Listed here are 16 crystals that contain cobalt with their formation energy and mean nearest-neighbour distance, all calculated with PBEsol using VASP.

```
crystal      structure  formation energy (eV/atom)  mean nearest-neighbour distance (Å)
ZrHfCo4Si4        Cmmm                     -0.8656                                2.346
Al4CoNiIr2      P4/mmm                     -0.7723                                2.531
Al3Co2Ir        P4/mmm                     -0.7290                                2.482
Al2CoRu           I4mm                     -0.6333                                2.493
VCo4Ni3Si4          Pm                     -0.5309                                2.303
Ti3AlCo4         Im-3m                     -0.4936                                2.519
Al3CoAg           P3m1                     -0.3050                                2.471
ZrCo2NiGe4          Pm                     -0.2880                                2.398
TiAl3Co           P3m1                     -0.2860                                2.512
CoNi2Sn6        I4/mmm                     -0.2143                                2.660
CoCuW8Si2         P422                     -0.0478                                2.492
Fe5Co4Pt        P4/mmm                     -0.0425                                2.439
MnFe5Co2Pt2     P4/mmm                     -0.0250                                2.454
CoNi              P2/m                      0.0029                                2.432
Co3Ni2IrRu2       Pmmm                      0.1198                                2.512
AlCo2Ag3          P2/m                      0.1878                                2.558
```

Within this set of crystals, the formation energy cannot be read off from the mean nearest-neighbour distance. The largest mean nearest-neighbour distance in the table belongs to CoNi2Sn6, at 2.660 Å, and the smallest to VCo4Ni3Si4, at 2.303 Å.